Data set of crystals of space group Amm2: minimum optical phonon frequency, density and band gap

The minimum optical phonon frequency, density and band gap listed here for 10 crystals of space group Amm2 are calculated values. We obtained them with PBE in the unnamed code.

| crystal | min. optical phonon at Γ (cm⁻¹) | density (g/cm³) | band gap (eV) |
|---|---|---|---|
| SrHf2PbO6 | −36 | 8.54 | 3.49 |
| Zr2TiPb3O9 | −109 | 7.71 | 2.69 |
| TaNb2VO10 | −143 | 4.10 | 1.88 |
| GePN3 | −47 | 3.99 | 0.70 |
| Ga3InN4 | 102 | 6.16 | 0.66 |
| In4SbAsP2 | 37 | 5.03 | 0.00 |
| Ga4SbAs2P | 47 | 4.92 | 0.00 |
| Sr4In2PN | 38 | 4.25 | 0.00 |
| AlIn3Sb2P2 | 37 | 4.75 | 0.00 |
| W2Si3Ge | 134 | 10.29 | 0.00 |

Averaging the band gap over the 3 crystals that contain oxygen gives 2.69 eV. The same average over the other crystals gives 0.19 eV. Across the table, a higher minimum optical phonon frequency tends to go with a smaller band gap. Ga3InN4 and In4SbAsP2 go against this tendency. Ga3InN4 has the higher minimum optical phonon frequency of the two (102 cm⁻¹ against 37 cm⁻¹), yet its band gap (0.66 eV) is larger than that of In4SbAsP2 (0.00 eV). A further exception is SrHf2PbO6. Its minimum optical phonon frequency is higher than that of TaNb2VO10 (−36 cm⁻¹ against −143 cm⁻¹), but its band gap is larger (3.49 eV against 1.88 eV).

Imaginary phonon frequencies are written as negative numbers in this table. Their presence means that the structure, in this form, is not stable.